# Computed mean nearest-neighbour distance and surface energy across films with (10-10) faces

Collected below are 11 films with (10-10) faces and their mean nearest-neighbour distance and surface energy, each value the result of a PET-OMat-S calculation in UPET 0.3.1.

| crystal | crystal structure | film | mean nearest-neighbour distance (Å) | surface energy (J/m²) |
|---|---|---|---|---|
| Ta2N(10-10) | CdI2 type | 13.4 Å | 2.15 | 2.69 |
| MnCo(10-10) | R-3m | 4.2 Å | 2.28 | 2.68 |
| ScOs2(10-10) | P6_3/mmc | 4.5 Å | 2.62 | 2.41 |
| CoPt(10-10) | R-3m | 5.5 Å | 2.50 | 2.13 |
| Hf(10-10) | hcp | 5.5 Å | 2.87 | 1.98 |
| Co2Pd(10-10) | P6_3/mmc | 10.9 Å | 2.44 | 1.91 |
| Ni2Ge(10-10) | P6_3/mmc | 3.4 Å | 2.37 | 1.52 |
| HfN(10-10) | NiAs type | 5.5 Å | 2.19 | 1.46 |
| TaN(10-10) | NiAs type | 10.1 Å | 2.17 | 1.41 |
| Al2Cu(10-10) | CdI2 type | 10.0 Å | 2.51 | 1.02 |
| ZnS(10-10) | P6_3mc | 10.0 Å | 2.28 | 0.50 |

Knowing the surface energy of a crystal here says little about its mean nearest-neighbour distance. Split the table in two. The 3 crystals that contain cobalt average 2.24 J/m² in surface energy, the remainder 1.62 J/m².